The table below lists the estimated Vickers hardness, bulk modulus and longitudinal speed of sound of 9 crystals that contain silicon, calculated with MACE-MPA-0+D3(BJ) in MACE.

| crystal | structure | estimated Vickers hardness (GPa) | bulk modulus (GPa) | longitudinal speed of sound (km/s) |
|---|---|---|---|---|
| SiGe5N8 | R-3m | 26 | 218.4 | 8.5 |
| SiC5N8 | R-3m | 23 | 306.3 | 11.9 |
| Si7SnC8 | Cm | 22 | 210.7 | 10.1 |
| Si7SnC8 | P3m1 | 22 | 213.7 | 10.2 |
| AlIn2Si3C3N3 | P31m | 15 | 180.4 | 7.9 |
| Si3Ge2SnN8 | Pm | 11 | 159.2 | 7.5 |
| SiGe3Sn2N8 | C2 | 11 | 176.8 | 6.9 |
| SiGeSnN4 | P2_1/m | 8 | 168.8 | 7.0 |
| SiGe2Sn3N8 | Pm | 6 | 155.6 | 6.3 |

SiGe5N8 shows the highest estimated Vickers hardness in the set, 26 GPa, while the lowest estimated Vickers hardness, 6 GPa, is found for SiGe2Sn3N8. For most pairs of crystals in the table, the one with the higher estimated Vickers hardness also has the higher bulk modulus. One departure from the trend concerns SiGe5N8 and SiC5N8. With 26 GPa against 23 GPa, SiGe5N8 has the higher estimated Vickers hardness, but its bulk modulus (218.4 GPa) is lower than that of SiC5N8 (306.3 GPa).